### Values of formation energy and mean nearest-neighbour distance obtained for crystals that contain niobium

The table below lists the formation energy and mean nearest-neighbour distance of 11 crystals that contain niobium, as calculated with rev-vdW-DF2 in CP2K 2026.2. The mean atomic mass did not come from the calculations. It was obtained directly from the formula of each crystal.

| crystal | mean atomic mass (u) | formation energy (eV/atom) | mean nearest-neighbour distance (Å) |
|---|---|---|---|
| NbW3Te8 (P-6m2) | 139 | -0.068 | 2.78 |
| Ta3NbC2 (C2/m) | 110 | -0.670 | 2.19 |
| NbInTe2Se2 (P-6m2) | 103 | -0.260 | 2.81 |
| NbPt2Si3 (Pmc2_1) | 95 | -0.641 | 2.47 |
| HfNb3Si2Ge2 (Pm) | 82 | -0.456 | 2.57 |
| NbPdW2Si5 (Cm) | 79 | -0.174 | 2.59 |
| TaNbN2 (P-6) | 75 | -1.449 | 2.08 |
| TaNbN2 (P-3m1) | 75 | -1.192 | 2.22 |
| Li2NbSe2 (Fmm2) | 53 | -0.630 | 2.56 |
| Zr4NbN5 (R-3m) | 53 | -1.843 | 2.27 |
| TiNbVSi6 (P2) | 40 | -0.476 | 2.53 |

- A higher formation energy was usually found in the crystals whose mean nearest-neighbour distance was larger.
- One exception was Zr4NbN5, whose mean nearest-neighbour distance of 2.27 Å was larger than the 2.19 Å of Ta3NbC2, while its formation energy, -1.843 eV/atom, was lower than that of Ta3NbC2, -0.670 eV/atom.
- The mean nearest-neighbour distance ranged from 2.08 Å for TaNbN2 (P-6) to 2.81 Å for NbInTe2Se2.